Elastic constant C11 and mean nearest-neighbour distance computed for crystals that contain scandium

Below are calculated values of the elastic constant C11 and mean nearest-neighbour distance for 8 crystals that contain scandium, obtained with PET-OMAD-S in UPET 0.3.1.

```
crystal     structure  C11 (GPa)  mean nearest-neighbour distance (Å)
Sc2GaAg        P4/mmm        146                                2.904
ScAu        CsCl type        142                                2.904
ScTaInC        P6_3mc        229                                2.401
Sc3GaN4         Pm-3m        383                                2.210
Sc2AlGaSe6         R3        110                                2.576
Sc2AlGa        P4/mmm        164                                2.881
ScAl2Ga3N6      P-4m2        331                                1.938
Sc2CuSnN4       P-6m2        187                                2.059
```

The elastic constant C11 and the mean nearest-neighbour distance broadly move in opposite directions: a higher elastic constant C11 usually comes with a smaller mean nearest-neighbour distance. Sc2GaAg and Sc2AlGaSe6 go against this tendency: with an elastic constant C11 of 146 GPa, Sc2GaAg exceeds Sc2AlGaSe6 (110 GPa) in this respect, yet its mean nearest-neighbour distance, 2.904 Å, is larger than that of Sc2AlGaSe6, 2.576 Å.